Calculated work function, mean nearest-neighbour distance and density of states near the Fermi level of films with (111) faces

Calculated values of the work function, mean nearest-neighbour distance and density of states near the Fermi level are given below for 8 films with (111) faces. They were obtained with PBEsol, using VASP.

| crystal | crystal structure | film | work function (eV) | mean nearest-neighbour distance (Å) | DOS within 0.2 eV of the Fermi level (states/eV per atom) |
|---|---|---|---|---|---|
| Ni(111) | fcc | 8.0 Å | 5.223 | 2.43 | 1.76 |
| Ni3Ge(111) | Cu3Au type | 8.1 Å | 4.974 | 2.46 | 1.26 |
| Fe3Pt(111) | Cu3Au type | 10.6 Å | 5.041 | 2.58 | 1.24 |
| CoCu(111) | – | 8 Å, Co at the surface | 5.290 | 2.49 | 1.11 |
| Ru2SiGe3(111) | – | 14 Å, Si at the surface | 4.843 | 2.49 | 0.68 |
| LiZn(111) | Fd-3m | 10.5 Å | 4.074 | 2.56 | 0.50 |
| V2Co3Si4(111) | – | 9 Å, V at the surface | 3.346 | 2.29 | 0.50 |
| Cu(111) | fcc | 4.1 Å | 4.852 | 2.51 | 0.35 |

The work function tends to be larger where the density of states near the Fermi level is higher. An exception is provided by Ni3Ge(111) and CoCu(111). The density of states near the Fermi level is higher for Ni3Ge(111), at 1.26 states/eV per atom compared with 1.11 states/eV per atom, yet the work function of Ni3Ge(111) is smaller, at 4.974 eV compared with 5.290 eV. Among the crystals listed, CoCu(111) has the largest work function, at 5.290 eV, whereas the smallest work function, 3.346 eV, belongs to V2Co3Si4(111).